This report covers 17 crystals of space group R-3m that contain oxygen. Their volume per atom, density and effective electron mass were obtained from PBEsol calculations carried out in the unnamed code and are given in the following table.

```
crystal      volume per atom (Å³)  density (g/cm³)  electron mass (mₑ)
YAuO2                        16.2              8.2               0.374
Zr2Hf2TiO10                  10.4              7.9               2.965
NaBiO2                       15.0              7.3               0.336
GaAgO2                       11.9              7.3               0.330
Cu3AgO2                      13.8              6.7               0.826
HfTi3O8                       9.5              6.6               0.911
Zr4GeO10                     10.5              6.3               3.297
MgCdO2                       11.1              6.3               0.215
ZnGeO2                       11.3              6.2               0.160
LaCuO2                       17.7              5.5               0.734
Ca3Ta2O8                     14.3              5.5               0.449
Mg3ZnGe2O8                   10.2              4.8               0.293
Sr3Nb2O8                     15.4              4.8               0.435
Ca3Zn2O5                     11.8              4.7               0.352
Sr3V2O8                      13.8              4.6               1.985
NaAlO2                        9.5              3.6               0.390
LiScO2                       12.3              2.8               0.567
```

For these crystals, effective electron mass and density appear to vary independently of each other.